The table below lists the mean nearest-neighbour distance and surface energy of 13 films with (11-20) faces that contain phosphorus, all calculated with MACE-MPA-0 in MACE.

```
crystal	crystal structure	film	mean nearest-neighbour distance (Å)	surface energy (J/m²)
InBPN(11-20)	P3m1	5.1 Å	1.7404	0.5
Al2PN(11-20)	P3m1	3.5 Å	1.9155	0.6
GaBP2(11-20)	R3m	5.2 Å	2.0291	0.5
BeGeAsP(11-20)	R3m	5.7 Å	2.2284	0.6
In3AsPN(11-20)	P3m1	4.0 Å	2.3222	0.3
Ga2AsP(11-20)	R3m	3.9 Å	2.3561	0.6
Al2GaAsP2(11-20)	P3m1	7.8 Å	2.3571	0.7
SnP(11-20)	P-3m1	4.2 Å	2.3758	0.4
MoP(11-20)	WC type	8.0 Å	2.3985	2.3
Al2In3As2P3(11-20)	R3m	4.1 Å	2.4356	0.5
Ga2BiP(11-20)	R3m	6.3 Å	2.4774	0.3
GaIn2As2P(11-20)	P3m1	6.2 Å	2.5080	0.5
In5AsP4(11-20)	R3m	8.5 Å	2.5492	0.5
```

In this table the surface energy and the mean nearest-neighbour distance show no clear relation to each other. Of all the entries, In5AsP4(11-20) shows the largest mean nearest-neighbour distance (2.5492 Å) and InBPN(11-20) the smallest (1.7404 Å).